### Outward shift of the neighbours and maximum shift of a host atom for a set of point defects in crystals that contain phosphorus

The table below gives the outward shift of the neighbours and maximum shift of a host atom of 12 point defects in crystals that contain phosphorus. All values were calculated with PBE in VASP.

```
crystal	crystal structure	defect	mean outward shift of neighbours (Å)	max. shift of a host atom (Å)
Al5Ga2As5P2	R3m	P-on-As antisite (site 4 of 5), cell of 42 atoms	-0.1	0.07
Al3Ga2As2P3	Cm	As-on-Al antisite (next to 4 P), cell of 30 atoms	0.1	0.17
Al4GaP5	R3m	Al vacancy (site 3 of 4), cell of 29 atoms	-0.1	0.11
Ga6Sb2As3P	Cm	Ga-on-As antisite (site 3 of 3), cell of 24 atoms	0.0	0.12
ZrTiPTe2	–	Te-on-P antisite (next to 4 Ti and 2 Zr), sheet, cell of 20 atoms	0.2	0.23
Al4SbAs2P	Pm	As vacancy (site 2 of 2), cell of 31 atoms	-0.1	0.87
GaP	zinc blende	P vacancy, cell of 31 atoms	-0.2	0.16
AlInSbP	R3m	Sb-on-P antisite, cell of 28 atoms	0.3	0.32
In4AsP3	R3m	P vacancy (site 1 of 3), cell of 31 atoms	-0.1	0.58
AlGa3B2P6	Pm	P-on-Ga antisite (site 3 of 3), cell of 24 atoms	0.0	0.32
In3Sb2P	P3m1	In-on-Sb antisite (site 1 of 2), cell of 24 atoms	0.0	0.07
Nb2AsP	Cm	As-on-P antisite (site 1 of 3), cell of 36 atoms	0.0	0.05
```

No crystal in the table exceeds the maximum shift of a host atom of the As vacancy in Al4SbAs2P, which is 0.87 Å, and none falls below that of the As-on-P antisite in Nb2AsP, which is 0.05 Å. We see no clear connection between the outward shift of the neighbours and the maximum shift of a host atom of these crystals.